The work function and density of states near the Fermi level below were calculated for 10 films that contain germanium with LDA, using Quantum ESPRESSO 7.5. The structures were relaxed beforehand with PBEsol, a different method.

```
crystal              crystal structure                     film  work function (eV)  DOS within 0.2 eV of the Fermi level (states/eV per atom)
Al6Ni5Ru5Ge4(110)                    –  10 Å, Ge at the surface                 5.0                                                      0.351
LaMn2Ge2(101)                   I4/mmm                   11.3 Å                 4.7                                                      0.809
MoSiGe(001)                          –   8 Å, Ge at the surface                 4.6                                                      0.579
TiNiGe2(100)                    Pmn2_1                    9.7 Å                 4.5                                                      0.558
HfTa2Si4Ge2(001)                     –  13 Å, Si at the surface                 4.5                                                      0.500
NbWSi2Ge2(100)                       –  12 Å, Ge at the surface                 4.5                                                      0.573
TiGe2(001)                        Fddd                    8.7 Å                 4.3                                                      0.942
Nb3V2W3Si6Ge4(100)                   –   12 Å, V at the surface                 4.3                                                      0.681
LaAl2Ge2(11-20)                  P-3m1                    6.4 Å                 3.9                                                      0.340
Hf2Nb3W3Si6Ge4(100)                  –  12 Å, Hf at the surface                 3.5                                                      0.557
```

The work function says little about the density of states near the Fermi level in this set of crystals. The density of states near the Fermi level ranges from 0.340 states/eV per atom for LaAl2Ge2(11-20) to 0.942 states/eV per atom for TiGe2(001).